**Calculated density and net spin moment per atom for crystals that contain platinum**

What follows is a table of density and net spin moment per atom for 11 crystals that contain platinum, all of it calculated with LDA in VASP.

| crystal | structure | density (g/cm³) | net moment per atom (μB) |
|---|---|---|---|
| Fe3Ni4Pt | I4/mmm | 11.258 | 1.308 |
| Fe5Co3Pt2 | P4/mmm | 12.159 | 1.836 |
| Fe2Co2Pt | I4mm | 12.338 | 1.692 |
| FeCoNiPt | P2/m | 13.135 | 1.276 |
| CoNiCuPt | Pmmm | 13.472 | 0.593 |
| Co2NiPt | Pmmm | 13.517 | 1.072 |
| Co2PtIr2Ru | Pm | 17.253 | 0.429 |
| Fe3CoPt8 | P2/m | 18.082 | 1.090 |
| NiAu2Pt | P-6m2 | 18.245 | 0.064 |
| CoPtIr | P3m1 | 18.810 | 0.516 |
| FePt3 | P4/mmm | 18.954 | 0.000 |

The highest density in the table belongs to FePt3, at 18.954 g/cm³, and the lowest to Fe3Ni4Pt, at 11.258 g/cm³. I see a general tendency for the net spin moment per atom to be smaller when the density is higher. It is a tendency, not a law.

Fe3CoPt8 and CoNiCuPt break the pattern. With 18.082 g/cm³, Fe3CoPt8 has the higher density (against 13.472 g/cm³ for CoNiCuPt), while its net spin moment per atom of 1.090 μB is larger than the 0.593 μB of CoNiCuPt. For Fe3CoPt8 and NiAu2Pt, the densities of 18.082 g/cm³ and 18.245 g/cm³ are practically the same, while the net spin moments per atom of 1.090 μB and 0.064 μB differ clearly.

I should mention that LDA usually underestimates volumes slightly, and the densities therefore come out slightly too high. These calculations do not show which of the crystals can be made in practice. Some of them exist only on paper.